Using MACE 0.3.16 with MACE-MPA-0, Young's modulus, elastic constant C44 and elastic constant C11 were computed for 17 crystals that contain silver, and these values make up the table below.

```
crystal       structure  Young's modulus (GPa)  C44 (GPa)  C11 (GPa)
Co4AgPd3           R-3m                  185.6       65.4      280.7
Cu3AgPt             R3m                  134.9       41.5      236.6
Ti2ZnAg          P4/mmm                  115.4       78.9      154.6
Al2CoAg            P3m1                   99.4       31.7      159.7
AgGeBO4             I-4                   96.1       30.7      178.8
NaNb2AgO6            R3                   90.8       25.9      180.2
ScAg          CsCl type                   87.6       46.0      100.1
MnAlAgPt          F-43m                   73.5       71.5      153.0
InAgGe2O6           R-3                   60.3        0.8      237.2
AlCu2Ag         Heusler                   54.4       60.6      116.3
Al4CuAg          P4/mmm                   54.1       27.1      125.8
LiInAgPd          F-43m                   52.3       50.0       81.2
CaAg4As2           R-3m                   52.0       19.1      112.6
BaAgBi         P6_3/mmc                   48.0       19.3       68.8
MgCdAg2         Heusler                   45.2       42.9       67.7
Co2Ag5Pd2Sn3       P3m1                   41.6       14.9      151.3
InAgO            P4/mmm                   19.5        1.3       94.6
```

Of all entries, Co4AgPd3 shows the highest Young's modulus (185.6 GPa), while InAgO shows the lowest (19.5 GPa). Young's modulus and elastic constant C11 tend to move together here, a higher Young's modulus mostly coming with a higher elastic constant C11. Ti2ZnAg runs against this trend. Its Young's modulus is higher than that of InAgGe2O6 (115.4 GPa against 60.3 GPa), yet its elastic constant C11 is lower (154.6 GPa against 237.2 GPa). Averaged over the 3 crystals that contain indium, the Young's modulus comes to 44.0 GPa, compared with 84.2 GPa for the rest.